Mean nearest-neighbour distance and surface energy across films that contain silicon

This table holds calculated values of mean nearest-neighbour distance and surface energy for 9 films that contain silicon. The calculations used r2SCAN and were run in VASP.

<table>
<tr><th>crystal</th><th>crystal structure</th><th>film</th><th>mean nearest-neighbour distance (Å)</th><th>surface energy (J/m²)</th></tr>
<tr><td>Rb2SiF6(110)</td><td>Fm-3m</td><td>11.9 Å</td><td>1.968</td><td>0.2</td></tr>
<tr><td>NiPdSi2(010)</td><td>Pmmn</td><td>8.2 Å</td><td>2.343</td><td>1.4</td></tr>
<tr><td>ZrTiSi4(001)</td><td>C2/m</td><td>21.7 Å</td><td>2.504</td><td>1.5</td></tr>
<tr><td>Sc2AlSi2(100)</td><td>P4/mbm</td><td>16.4 Å</td><td>2.550</td><td>1.5</td></tr>
<tr><td>TaSiC2(11-20)</td><td>R3m</td><td>6.4 Å</td><td>1.884</td><td>1.9</td></tr>
<tr><td>MoSiC2(11-20)</td><td>R3m</td><td>4.6 Å</td><td>1.873</td><td>1.9</td></tr>
<tr><td>TiMoSi2(100)</td><td>Pmn2_1</td><td>5.9 Å</td><td>2.444</td><td>2.0</td></tr>
<tr><td>W2MoSi6(001)</td><td>C222</td><td>13.2 Å</td><td>2.499</td><td>2.1</td></tr>
<tr><td>OsSi(001)</td><td>P2_13</td><td>4.8 Å</td><td>2.429</td><td>2.7</td></tr>
</table>

In these data, the mean nearest-neighbour distance does not follow the surface energy in any clear way. OsSi(001) reaches the highest surface energy in the table (2.7 J/m²), while Rb2SiF6(110) has the lowest (0.2 J/m²).